The following table gives the band gaps of 6 crystals with the rock-salt structure, as calculated with LDA in GPAW. The calculations used structures that had previously been relaxed with PBEsol. Unlike the other columns, the mean atomic mass was derived from the formula of each crystal rather than calculated.

| crystal | band gap (eV) | mean atomic mass (u) |
|---|---|---|
| PbTe | 0.598 | 167.40 |
| PbSe | 0.209 | 143.09 |
| PbS | 0.239 | 119.63 |
| WC | 0.000 | 97.93 |
| LaS | 0.000 | 85.48 |
| NiH | 0.000 | 29.85 |

The band gap showed no steady trend down the group in the series PbS 0.239 eV, PbSe 0.209 eV, PbTe 0.598 eV. The mean atomic mass and the band gap tended to rise together: where the mean atomic mass was higher, the band gap was usually larger as well. A comparison of PbSe and PbS gave a contrary result: PbSe had a higher mean atomic mass (143.09 u, against 119.63 u for PbS), but its band gap was smaller (0.209 eV, against 0.239 eV). Averaged over the 3 crystals that contain lead, the band gap was 0.349 eV, compared with 0.000 eV for the remaining crystals.

Band gaps calculated with LDA are usually smaller than measured ones.